Electronic permittivity, maximum zone-centre phonon frequency without LO shift and longitudinal speed of sound for a set of crystals that contain magnesium

Listed here are the electronic permittivity, maximum zone-centre phonon frequency without LO shift and longitudinal speed of sound of 8 crystals that contain magnesium, as obtained from PBEsol calculations run in the unnamed code.

```
crystal,electronic relative permittivity,"max. phonon at Γ, no LO shift (cm⁻¹)",longitudinal speed of sound (km/s)
MgBe3SeS3 (R3m),5.4,620,6.727
MgZn4O5 (C2/m),4.9,506,6.689
MgNb2O6 (C2/m),4.5,854,6.162
MgSb2O6 (C2/m),4.2,775,5.533
MgZn5S6 (Pmm2),5.7,371,5.505
Li2MgSiSe3S (Cm),4.9,486,4.378
MgZnSe2 (Pmc2_1),5.9,290,4.362
Mg2BeCd2Te5 (R3m),7.2,464,3.498
```

Crystals with a higher electronic permittivity mostly have a lower maximum zone-centre phonon frequency without LO shift. One exception is MgBe3SeS3. Its electronic permittivity is higher than that of Li2MgSiSe3S (5.4 against 4.9), and still its maximum zone-centre phonon frequency without LO shift, at 620 cm⁻¹, is higher than that of Li2MgSiSe3S, at 486 cm⁻¹. If we separate the 3 crystals that contain oxygen from the rest, their mean electronic permittivity is 4.5, against 5.8 for the rest. Of the crystals in the table, Mg2BeCd2Te5 has the highest electronic permittivity (7.2) and MgSb2O6 the lowest (4.2). Calculations of this kind do not show whether all of these crystals can be made, and some of them exist only on paper.